## Calculated electron affinity, ionisation energy and band gap of films that contain silicon

The electron affinity, ionisation energy and band gap of 11 films that contain silicon are shown below. They were computed with VASP 6.6.1 at the HSE03 level. Structure relaxation was done earlier, with PBE.

| crystal | crystal structure | film | electron affinity (eV) | ionisation energy (eV) | band gap (eV) |
|---|---|---|---|---|---|
| SiGeO4(001) | P2/c | 4.7 Å | 3.866 | 9.04 | 5.2 |
| SiO2(0001) | P3_121 | 7.4 Å | 4.658 | 9.50 | 4.8 |
| SiGeN2O(010) | Cm | 9.0 Å | 4.471 | 7.29 | 2.8 |
| Si3Sn(11-20) | P3m1 | 8.1 Å, H-capped | 3.067 | 5.06 | 2.0 |
| SiGe2(100) | I-4m2 | 8.0 Å, H-capped | 3.129 | 4.85 | 1.7 |
| TiSiC2(11-20) | P3m1 | 6.5 Å | 3.084 | 4.46 | 1.4 |
| SiGe(010) | Imm2 | 17.8 Å, H-capped | 3.443 | 4.75 | 1.3 |
| HfSiC2(11-20) | P3m1 | 8.3 Å | 2.708 | 3.88 | 1.2 |
| SiC(11-20) | P-6m2 | 10.8 Å | 4.285 | 5.38 | 1.1 |
| SiGe5(010) | Imm2 | 18.2 Å, H-capped | 3.669 | 4.64 | 1.0 |
| SiC2(11-20) | P3m1 | 5.9 Å | 4.561 | 5.36 | 0.8 |

- The electron affinity and the ionisation energy tend to rise together. A larger electron affinity usually goes with a higher ionisation energy.
- SiGe5(010) and Si3Sn(11-20) are an exception. SiGe5(010) has the larger electron affinity (3.669 eV against 3.067 eV). Yet its ionisation energy is lower, at 4.64 eV against 5.06 eV.
- The ionisation energy ranges from 3.88 eV for HfSiC2(11-20) to 9.50 eV for SiO2(0001).